# Maximum atomic spin moment, density of states near the Fermi level and work function calculated for films that contain cobalt

The maximum atomic spin moment, density of states near the Fermi level and work function of 14 films that contain cobalt, calculated at the PBEsol level with CP2K 2026.2, are listed in the table.

| crystal | crystal structure | film | max. spin moment of an atom (μB) | DOS within 0.2 eV of the Fermi level (states/eV per atom) | work function (eV) |
|---|---|---|---|---|---|
| BaCo2Ge2(100) | I4/mmm | 4.0 Å | 0.591 | 0.701 | 4.5 |
| FeCo(110) | CsCl type | 5.9 Å | 2.876 | 0.744 | 4.9 |
| ZrTiCoSi2(100) | I-4m2 | 7.6 Å | 0.778 | 0.753 | 4.1 |
| Ti2Co(001) | – | 10 Å, Ti at the surface | 0.015 | 1.366 | 4.1 |
| MnCoRhSi(110) | – | 8 Å, Rh at the surface | 3.928 | 0.525 | 4.9 |
| CaCo2As2(101) | I4/mmm | 7.4 Å | 0.000 | 0.597 | 4.4 |
| CoPd(10-10) | NiAs type | 4.6 Å | 2.013 | 1.382 | 5.0 |
| AlFeCoNi(110) | – | 8 Å, Fe at the surface | 2.996 | 0.614 | 5.0 |
| ZrTiCo(001) | – | 10 Å, Zr at the surface | 0.958 | 1.076 | 4.3 |
| CoRuSiGe(100) | – | 14 Å, Ge at the surface | 0.682 | 0.516 | 4.4 |
| MnCo2Si(110) | – | 8 Å, Co at the surface | 3.693 | 0.658 | 4.8 |
| Co3Ru3Si3Ge2Pb(100) | – | 14 Å, Pb at the surface | 0.668 | 0.568 | 3.9 |
| FeCoMoB4(001) | – | 12 Å, Fe at the surface | 2.167 | 0.327 | 4.6 |
| Co3Pt(111) | Cu3Au type | 8.3 Å | 1.877 | 1.026 | 4.8 |

The mean work function is 4.2 eV for the 3 members that contain titanium and 4.7 eV for the remainder of the set. Crystals with a larger maximum atomic spin moment tend to show a larger work function as well. An exception is provided by MnCo2Si(110) and CoPd(10-10): MnCo2Si(110) has the larger maximum atomic spin moment (3.693 μB against 2.013 μB), yet its work function is smaller (4.8 eV against 5.0 eV).